Calculated mean nearest-neighbour distance and longitudinal speed of sound of crystals of space group Imm2

This table presents the mean nearest-neighbour distance and longitudinal speed of sound of 9 crystals of space group Imm2. The values were computed with PET-MAD-S 1.6 using UPET.

| crystal | mean nearest-neighbour distance (Å) | longitudinal speed of sound (km/s) |
|---|---|---|
| ScAlGaN3 | 2.061 | 8.999 |
| Al5P4N | 2.188 | 8.301 |
| Ti3MoN2 | 2.028 | 7.534 |
| TaNb3N4 | 2.201 | 7.497 |
| CaGe6N8 | 1.859 | 5.958 |
| ScHfW2Mo2 | 2.829 | 4.776 |
| Al2In3Sb3As2 | 2.647 | 4.121 |
| Ba4LiAuPt2As4 | 2.840 | 3.566 |
| Cd2HgSeS2 | 2.569 | 3.538 |

As a rule, those crystals whose longitudinal speed of sound is higher have a mean nearest-neighbour distance that is smaller. Not every pair follows the trend. Al5P4N, whose longitudinal speed of sound is higher than that of CaGe6N8 (8.301 km/s versus 5.958 km/s), has a mean nearest-neighbour distance of 2.188 Å, which is larger than the 1.859 Å found for CaGe6N8. Those 5 crystals in the table that contain nitrogen average 7.658 km/s in longitudinal speed of sound, while the others average 4.000 km/s.